The density and volume per atom given here for 10 crystals that contain ytterbium came from PBEsol calculations run in the unnamed plane-wave code. The column of mean atomic mass was derived from the chemical formula alone and was not calculated.

| crystal | density (g/cm³) | volume per atom (Å³) | mean atomic mass (u) |
|---|---|---|---|
| YbC6 (P6_3/mmc) | 5.765 | 10.09 | 35.0 |
| YbTiWO6 (P4mm) | 7.321 | 12.62 | 55.6 |
| YbZrWO6 (P4mm) | 7.387 | 13.59 | 60.5 |
| YbWSnO6 (P4mm) | 7.871 | 13.40 | 63.5 |
| YbHfWO6 (P4mm) | 8.627 | 13.50 | 70.2 |
| SrYbMg4Sb4 (P2/m) | 4.949 | 28.35 | 84.5 |
| RbYbSeS (R3m) | 5.593 | 27.43 | 92.4 |
| RbYb2TlSe2S2 (R3m) | 6.777 | 26.28 | 107.3 |
| YbTlSeS (R3m) | 8.001 | 25.34 | 122.1 |
| YbTe (rock salt) | 8.548 | 29.20 | 150.3 |

The largest volume per atom in the table belonged to YbTe (29.20 Å³), the smallest to YbC6 (10.09 Å³). A larger volume per atom tended to go with a higher mean atomic mass in this table. An example that did not follow was SrYbMg4Sb4 against YbTlSeS. The volume per atom was 28.35 Å³ for SrYbMg4Sb4 and 25.34 Å³ for YbTlSeS, yet the mean atomic mass of SrYbMg4Sb4 (84.5 u) was lower than that of YbTlSeS (122.1 u).